# A table of maximum shift of a host atom, outward shift of the neighbours and maximum gap near the Fermi level for selenium vacancies

We calculated the maximum shift of a host atom, outward shift of the neighbours and maximum gap near the Fermi level of 7 selenium vacancies with PBEsol. The calculations used SIESTA 5.4.2. The table gives the results.

```
crystal     crystal structure                                                                defect  max. shift of a host atom (Å)  mean outward shift of neighbours (Å)  max. gap near the Fermi level (eV)
Zn3SeS2                  P3m1                                          Se vacancy, cell of 23 atoms                            0.5                                 -0.32                                 1.5
Zn3BeSeS3                 R3m                                          Se vacancy, cell of 31 atoms                            0.6                                 -0.33                                 1.5
MgZnSe2                   R3m                  Se vacancy (next to 3 Mg and 1 Zn), cell of 27 atoms                            0.6                                 -0.41                                 1.8
Zn5HgSe6                   Pm                            Se vacancy (site 2 of 6), cell of 23 atoms                            0.8                                 -0.27                                 1.0
Hg2SeS                   P3m1  Se vacancy, −3% biaxial strain in the (0001) plane, cell of 35 atoms                            0.8                                 -0.38                                 0.4
GaCd2AgSe4             Pmn2_1                            Se vacancy (site 2 of 3), cell of 31 atoms                            1.2                                 -0.63                                 0.8
SrSe2                  I4/mcm                                          Se vacancy, cell of 23 atoms                            1.2                                 -1.24                                 0.3
```

The Se vacancy in MgZnSe2 has the largest maximum gap near the Fermi level, 1.8 eV. The Se vacancy in SrSe2 has the smallest maximum gap near the Fermi level, 0.3 eV. In most cases, a larger maximum shift of a host atom goes with a smaller maximum gap near the Fermi level.

Compare the Se vacancy in MgZnSe2 with the Se vacancy in Zn3SeS2. The maximum shift of a host atom of the Se vacancy in MgZnSe2 is larger, at 0.6 Å against 0.5 Å. But its maximum gap near the Fermi level is larger, at 1.8 eV against 1.5 eV. The mean maximum gap near the Fermi level is 1.4 eV among the 4 crystals that contain zinc and 0.5 eV among the remaining ones.